## Computed change in volume per atom and density of states near the Fermi level of point defects in crystals that contain boron

The values of change in volume per atom and density of states near the Fermi level in the table come from GFN1-xTB calculations in tblite 0.8.0 on 6 point defects in crystals that contain boron.

\begin{tabular}{lrrrr}
\hline
crystal & crystal structure & defect & change in volume (\%) & DOS within 0.4 eV of the Fermi level (states/eV per atom) \\
\hline
B4PN3 & Pmm2 & C-doped, cell of 32 atoms & -4.752 & 0.052 \\
B3PN2 & P3m1 & C-doped, cell of 24 atoms & -0.458 & 0.047 \\
B2AsN & C2/m & 12.5\% O, +3\% biaxial strain in the (010) plane & 0.424 & 0.139 \\
B3AsN2 & P3m1 & Se-doped, cell of 24 atoms & 1.591 & 0.127 \\
B5As2N3 & R3m & 25\% Sn & 1.647 & 0.150 \\
B4AsN3 & Pmm2 & 25\% Ge & 43.006 & 0.139 \\
\hline
\end{tabular}

A larger change in volume per atom tends to go with a higher density of states near the Fermi level in this set. C-doped B3PN2 and C-doped B4PN3 run against this tendency: C-doped B3PN2 has the larger change in volume per atom of the two (-0.458 % against -4.752 %), yet its density of states near the Fermi level, 0.047 states/eV per atom, is lower than that of C-doped B4PN3, 0.052 states/eV per atom. Of all entries, B5As2N3 with 25% Sn has the highest density of states near the Fermi level, at 0.150 states/eV per atom, and C-doped B3PN2 has the lowest, at 0.047 states/eV per atom.